## Computed density of states near the Fermi level and volume per atom of crystals of space group P3m1

For each of 14 crystals of space group P3m1, the table gives the density of states near the Fermi level and volume per atom as calculated with optB86b-vdW in VASP 6.6.1. Calculations of this kind do not show whether all of these crystals can be made, and some of them exist only on paper.

```
crystal     DOS within 0.2 eV of the Fermi level (states/eV per atom)  volume per atom (Å³)
TaWMoN3                                                          0.46                 10.39
CuPtIrRu                                                         1.03                 13.98
AlRu                                                             0.61                 14.33
TaWMoP3                                                          0.46                 14.89
Ta2Cu3Ag                                                         0.64                 15.08
InCoAgPd                                                         0.86                 16.07
TaWMoAs3                                                         0.54                 16.62
InCuAgPd                                                         0.33                 16.63
Pd3TeSe5                                                         0.43                 20.60
GeSeS                                                            0.22                 21.42
TaWTeSe3                                                         0.60                 22.51
Sn2Se3S                                                          0.44                 24.19
HfWTe4                                                           0.34                 27.53
GaIn2Sb2As                                                       0.10                 31.26
```

The volume per atom is largest for GaIn2Sb2As (31.26 Å³) and smallest for TaWMoN3 (10.39 Å³). Where the density of states near the Fermi level is higher, the volume per atom is mostly smaller.

Against this trend, InCoAgPd has a volume per atom of 16.07 Å³, which is larger than the 10.39 Å³ of TaWMoN3, although its density of states near the Fermi level of 0.86 states/eV per atom is higher than the 0.46 states/eV per atom of TaWMoN3. I found a further exception in TaWTeSe3 and InCuAgPd. The density of states near the Fermi level of TaWTeSe3 is higher (0.60 states/eV per atom versus 0.33 states/eV per atom for InCuAgPd), but its volume per atom is larger than that of InCuAgPd (22.51 Å³ versus 16.63 Å³). Along TaWMoN3 10.39 Å³, TaWMoP3 14.89 Å³, TaWMoAs3 16.62 Å³, where one element moves down its group, the volume per atom rises step by step.